Lattice parameter a, density of states near the Fermi level and Fermi velocity for a set of crystals with the half-Heusler structure

Below are the lattice parameter a, density of states near the Fermi level and Fermi velocity of 11 crystals with the half-Heusler structure. All values were calculated with AM05, using VASP 6.6.1.

| crystal | a (Å) | DOS within 0.2 eV of the Fermi level (states/eV per atom) | mean Fermi velocity (×10⁵ m/s) |
|---|---|---|---|
| LiMgSn | 6.38 | 0.4 | 8.43 |
| MnNiSb | 5.81 | 0.2 | 8.12 |
| MgPtSb | 6.27 | 0.4 | 8.09 |
| MgAgSb | 6.47 | 0.2 | 7.23 |
| MgAuSb | 6.45 | 0.2 | 7.01 |
| LiMgSb | 6.32 | 0.2 | 5.92 |
| TaNiSi | 5.60 | 0.7 | 3.89 |
| TiNiSb | 5.87 | 1.2 | 2.30 |
| NiMoSi | 5.53 | 1.2 | 2.08 |
| FeNiSb | 5.75 | 1.9 | 1.70 |
| VNiSi | 5.42 | 1.3 | 1.45 |

Crystals with a larger lattice parameter a mostly have a lower density of states near the Fermi level. An exception: LiMgSn, with a larger lattice parameter a than MnNiSb (6.38 Å against 5.81 Å), has a density of states near the Fermi level of 0.4 states/eV per atom, which is higher than the 0.2 states/eV per atom of MnNiSb. Averaged over the 6 crystals that contain nickel, the lattice parameter a is 5.66 Å. Averaged over the others, it is 6.38 Å. The lattice parameter a ranges from 5.42 Å for VNiSi to 6.47 Å for MgAgSb.